Here we report the shear modulus, bulk modulus, static permittivity and mean nearest-neighbour distance for 15 crystals of four elements, all calculated with PBEsol using the unnamed plane-wave code.

```
crystal,shear modulus (GPa),bulk modulus (GPa),static relative permittivity,mean nearest-neighbour distance (Å)
Li2YSbSe4 (P2/m),26.7,44.07,51,2.799
Ba3TiSn2O9 (P-3m1),101.1,160.87,32,2.181
Ca2ScBiO6 (R-3),67.6,125.32,26,2.133
YV2InO8 (I-4),49.0,156.68,19,1.819
ZrHfGe2O8 (I-4),93.7,227.27,18,1.839
Mg2HfTiO6 (R3),81.5,159.73,17,1.966
AlGa4InN6 (Cm),94.4,178.98,11,1.942
Si4GeSnN8 (Pm),81.8,198.65,10,1.760
Mg2Zn2CdSe5 (I-4m2),19.1,54.60,9,2.506
AlAg2BS4 (I-4),23.9,88.06,9,2.118
MgCdSeS (Pmm2),16.2,54.02,8,2.505
Li2In2SeS3 (C2),15.5,37.81,8,2.443
Li2Al2Te3Se (C2),13.6,31.85,8,2.522
Si2GeSnO8 (P1),21.3,12.43,5,1.683
LiCSN (R3m),5.0,15.80,4,1.478
```

The shear modulus and the static permittivity tend to rise together: a higher shear modulus usually comes with a higher static permittivity. AlGa4InN6 breaks the pattern relative to Li2YSbSe4. Its shear modulus is higher (94.4 GPa against 26.7 GPa), while its static permittivity is lower (11 against 51). Averaged over the 4 crystals that contain sulfur, the static permittivity comes to 7. The other crystals give a mean of 19.